Point defects in crystals that contain phosphorus: maximum atomic spin moment and gap between filled and empty levels

Below are the maximum atomic spin moment and gap between filled and empty levels for 11 point defects in crystals that contain phosphorus. All values were calculated with PBEsol using VASP.

| crystal | crystal structure | defect | max. spin moment of an atom (μB) | gap between filled and empty levels (eV) |
|---|---|---|---|---|
| Al4AsP3 | Pm | As vacancy (site 1 of 2), cell of 31 atoms | 0.06 | 0.000 |
| In5As2P3 | R3m | In vacancy (site 3 of 5), cell of 29 atoms | 0.12 | 0.000 |
| MgSnP2S6 | – | Si-doped, sheet, cell of 30 atoms | 0.07 | 0.000 |
| AlP | Pa-3 | P vacancy, cell of 31 atoms | 0.04 | 0.000 |
| ZrPI | – | Zr-on-I antisite, sheet, cell of 36 atoms | 0.35 | 0.117 |
| MoPO5 | P4/n | 10% N | 0.76 | 0.192 |
| Al6P5N | P31m | N interstitial, cell of 37 atoms | 0.25 | 0.231 |
| NiP2O6 | P-31m | O vacancy, cell of 26 atoms | 1.63 | 0.246 |
| AlPO4 | I-4 | Pb-doped, −1% biaxial strain in the (001) plane, cell of 48 atoms | 0.21 | 0.326 |
| K2BaMgP2O8 | P-3m1 | Sn-doped, cell of 42 atoms | 0.44 | 0.366 |
| InPS4 | C2 | 5% As, +0.75% biaxial strain in the (100) plane | 0.34 | 0.501 |

A mean gap between filled and empty levels of 0.282 eV is found for the 4 crystals that contain oxygen, and one of 0.121 eV for the others. A larger maximum atomic spin moment mostly goes with a larger gap between filled and empty levels in this table. The tendency does not hold for the Zr-on-I antisite in ZrPI and Pb-doped AlPO4: the Zr-on-I antisite in ZrPI has the larger maximum atomic spin moment, 0.35 μB against 0.21 μB, but a smaller gap between filled and empty levels, 0.117 eV against 0.326 eV.